This table holds calculated values of formation energy and shear modulus for 10 crystals that contain titanium. The calculations used PET-OMat-S and were run in UPET.

```
crystal               formation energy (eV/atom)  shear modulus (GPa)
Hf3TiZnAu (Cm)                             -0.30                   50
Ti3NbSi8 (Cm)                              -0.53                   91
TiSn3Se4S4 (R3m)                           -0.53                   22
TiPd3 (Cu3Au type)                         -0.65                   86
Ti2GaSeS2 (C2)                             -0.80                   34
Zr3Ti2Ge3 (P6_3/mcm)                       -0.81                   73
Ti3Mo2C2N3 (R3m)                           -0.88                  134
TiTa2Nb2N5 (R-3m)                          -1.10                   87
HfTi4C2N3 (Imm2)                           -1.45                  174
ZrHf2Ti3C2N4 (Amm2)                        -1.50                  161
```

The table shows a tendency for the shear modulus to drop as the formation energy rises. Compare Ti3NbSi8 and Zr3Ti2Ge3: the formation energy is -0.53 eV/atom for Ti3NbSi8 and -0.81 eV/atom for Zr3Ti2Ge3, while the shear modulus is 91 GPa and 73 GPa. Against the tendency, the shear modulus of Ti3NbSi8 is higher. No crystal in the table exceeds the formation energy of Hf3TiZnAu, and none falls below that of ZrHf2Ti3C2N4.